Crystals that contain germanium: elastic constant C33 and bulk modulus

For 9 crystals that contain germanium, the elastic constant C33 and bulk modulus were calculated with PET-MAD-S 1.6 in UPET 0.3.1. The values are given below.

```
crystal,C33 (GPa),bulk modulus (GPa)
GeS2 (P3_121),103,31
Ge4Te3SeS4 (R3m),38,34
MgAg2GeS4 (I-4),64,55
BeGeAs2 (P3m1),155,68
SiGe (I-4m2),122,77
Si6GeC3 (R3m),334,124
Ru4SiGe3 (R3),287,155
TiGeC2 (P6_3mc),246,161
Ge3N4 (P6_3/m),416,191
```

A tendency is seen for the bulk modulus to be higher in crystals whose elastic constant C33 is higher. An exception is Si6GeC3: its elastic constant C33 is higher than that of TiGeC2 (334 GPa against 246 GPa), yet its bulk modulus is lower (124 GPa against 161 GPa). A mean elastic constant C33 of 68 GPa is found for the 3 crystals that contain sulfur, against 260 GPa for the rest. Elastic constant C33: maximum for Ge3N4 (416 GPa), minimum for Ge4Te3SeS4 (38 GPa).